Calculated shear modulus, longitudinal speed of sound, lattice parameter a and transverse speed of sound for crystals of space group Pmm2 that contain phosphorus

Below you will find shear modulus, longitudinal speed of sound, lattice parameter a and transverse speed of sound of 10 crystals of space group Pmm2 that contain phosphorus. The numbers come from PET-OMat-S calculations run in UPET 0.3.1.

```
crystal	shear modulus (GPa)	longitudinal speed of sound (km/s)	a (Å)	transverse speed of sound (km/s)
In4BiSb2P	19	3.4	4.5958	1.83
Ga3In3As5P	30	4.3	4.1895	2.44
HfTiCuP3	27	4.8	3.4417	1.99
Al6Sb3As2P	33	5.2	4.1992	2.98
Al6Sb3AsP2	34	5.4	4.1680	3.10
AlGaIn2P4	37	5.5	4.0418	3.07
Al2SbP	35	5.6	4.1360	3.19
Al4SbAsP2	39	6.1	4.0554	3.46
TaCrMo2P4	122	6.7	3.1867	3.91
AlGaPN	66	7.2	3.5129	4.16
```

The lattice parameter a is largest for In4BiSb2P, at 4.5958 Å, and smallest for TaCrMo2P4, at 3.1867 Å. Sorting by longitudinal speed of sound mostly sorts by lattice parameter a in reverse: crystals with a higher longitudinal speed of sound generally show a smaller lattice parameter a. Compare Al2SbP with HfTiCuP3: Al2SbP has the higher longitudinal speed of sound, 5.6 km/s against 4.8 km/s, and still its lattice parameter a is larger, 4.1360 Å against 3.4417 Å.